The table below gives the linear thermal expansion coefficient at 300 K, mean nearest-neighbour distance, shear modulus and Debye temperature of 7 elemental crystals, all calculated with PET-OMAD-S in UPET 0.3.1.

| crystal | structure | linear thermal expansion at 300 K (×10⁻⁶/K) | mean nearest-neighbour distance (Å) | shear modulus (GPa) | elastic Debye temperature (K) |
|---|---|---|---|---|---|
| Bi | R-3m | 10.79 | 3.078 | 14.4 | 122 |
| In | Cmce | 21.16 | 2.843 | 13.4 | 154 |
| Nb | bcc | 8.25 | 2.835 | 22.2 | 207 |
| Pd | fcc | 13.07 | 2.739 | 32.3 | 226 |
| Ga | Cmce | 20.82 | 2.483 | 26.2 | 259 |
| W | bcc | 5.18 | 2.732 | 118.9 | 329 |
| Mo | bcc | 5.53 | 2.711 | 92.3 | 401 |

There is a tendency for the Debye temperature to be lower in crystals whose mean nearest-neighbour distance is larger. W and Ga go against this. The mean nearest-neighbour distance of W is larger (2.732 Å against 2.483 Å), but its Debye temperature is higher (329 K against 259 K). The Debye temperature ranges from 122 K for Bi to 401 K for Mo.